The entries of the following table give the lattice parameter c, density and mean nearest-neighbour distance of 14 crystals of the WC type, as computed with optB88-vdW in CP2K.

```
crystal  c (Å)  density (g/cm³)  mean nearest-neighbour distance (Å)
CuRu     4.384             10.2                                 2.65
IrRu     4.376             17.1                                 2.70
TiTe     3.670              6.6                                 2.82
ZrS      3.488              5.6                                 2.65
NbP      3.352              6.3                                 2.56
NbS      3.351              6.5                                 2.55
TiS      3.229              4.4                                 2.49
WP       3.218             12.1                                 2.47
GaP      3.194              4.5                                 2.64
WN       2.908             15.9                                 2.20
NbN      2.898              8.0                                 2.25
TaN      2.892             14.9                                 2.23
NbC      2.891              7.4                                 2.29
TaC      2.872             13.8                                 2.27
```

The lattice parameter c ranges from 2.872 Å for TaC to 4.384 Å for CuRu. In these crystals, a larger lattice parameter c generally goes along with a larger mean nearest-neighbour distance. The trend does not hold for every pair. For WN the lattice parameter c is 2.908 Å, larger than the 2.891 Å of NbC, but the mean nearest-neighbour distance of WN is 2.20 Å, which is smaller than the 2.29 Å found for NbC. The same kind of departure appears for CuRu and TiTe. The lattice parameter c is larger for CuRu than for TiTe (4.384 Å and 3.670 Å), and yet the mean nearest-neighbour distance of CuRu is smaller (2.65 Å, compared with 2.82 Å).